# Crystals of four elements: calculated formation energy, density and mean nearest-neighbour distance

For 9 crystals of four elements, the formation energy, density and mean nearest-neighbour distance were calculated with PET-OMAD-S. The program used was UPET. The table below shows the results. The mean atomic mass in the table is not a result of the calculations. It follows directly from the chemical formula.

```
crystal      structure  formation energy (eV/atom)  mean atomic mass (u)  density (g/cm³)  mean nearest-neighbour distance (Å)
Ga2B2PN3          Amm2                       −0.24                    29            4.806                                 1.75
YSc6InN8          C2/m                       −1.74                    37            5.177                                 2.23
AlGa3As3N           Cm                       −0.30                    59            5.099                                 2.19
Ti3Ta3Al2C4       P3m1                       −0.77                    66            8.600                                 2.25
KLiCu2Te2        P-3m1                       −0.54                    71            5.267                                 2.78
TiTa2NbSi4        Pmm2                       −0.44                    77            8.307                                 2.61
Zn3Hg2TeS4         R3m                       −0.47                    85            6.171                                 2.40
In3SbAsP            Cm                       −0.14                    95            5.433                                 2.61
In6Sb2As3P          Cm                       −0.02                    99            6.743                                 2.73
```

Among these crystals, the mean nearest-neighbour distance ranges from 1.75 Å for Ga2B2PN3 to 2.78 Å for KLiCu2Te2. As a rule of thumb for this table, the larger the mean nearest-neighbour distance, the higher the mean atomic mass. Not every pair of crystals follows it.

The tendency does not hold for KLiCu2Te2 and In3SbAsP. For KLiCu2Te2, the mean nearest-neighbour distance is 2.78 Å and the mean atomic mass is 71 u. For In3SbAsP, they are 2.61 Å and 95 u. So KLiCu2Te2 has the larger mean nearest-neighbour distance but the lower mean atomic mass. Although YSc6InN8 and Ti3Ta3Al2C4 are almost equal in mean nearest-neighbour distance (2.23 Å, 2.25 Å), they differ clearly in mean atomic mass (37 u, 66 u).